## Poisson's ratio and estimated Vickers hardness for crystals of space group P3m1

For 12 crystals of space group P3m1 we ran LDA calculations in SIESTA 5.4.2. The table shows the resulting Poisson's ratio and estimated Vickers hardness. Unlike the other columns, the mean atomic mass is taken from the formula and not from the calculations.

| crystal | mean atomic mass (u) | Poisson's ratio | estimated Vickers hardness (GPa) |
|---|---|---|---|
| Al2PN | 24.7 | 0.288 | 8.7 |
| GaInN2 | 53.1 | 0.304 | 10.7 |
| Al2GaSb2As | 73.7 | 0.263 | 5.2 |
| B2PN | 16.7 | 0.158 | 30.4 |
| GaInAsN | 68.4 | 0.315 | 6.1 |
| GaInSb2 | 107.0 | 0.283 | 3.8 |
| Si5Sn | 43.2 | 0.263 | 6.9 |
| Ga2InAs2P | 72.5 | 0.267 | 5.9 |
| Ga2InSb3 | 103.3 | 0.283 | 3.9 |
| InAlSb2 | 96.3 | 0.282 | 4.0 |
| GaInAs2 | 83.6 | 0.281 | 5.0 |
| SiSn | 73.4 | 0.257 | 5.6 |

If you compare pairs of crystals, the one with the higher mean atomic mass mostly has the lower estimated Vickers hardness. The tendency does not hold for GaInN2 and Al2PN. The mean atomic mass of GaInN2 is 53.1 u and that of Al2PN is 24.7 u, but the estimated Vickers hardness of GaInN2 (10.7 GPa) is higher than that of Al2PN (8.7 GPa). The highest estimated Vickers hardness in the table belongs to B2PN (30.4 GPa). The lowest estimated Vickers hardness belongs to GaInSb2 (3.8 GPa).

Whether all of these crystals can be made is not something these calculations answer. Some of them exist only on paper so far.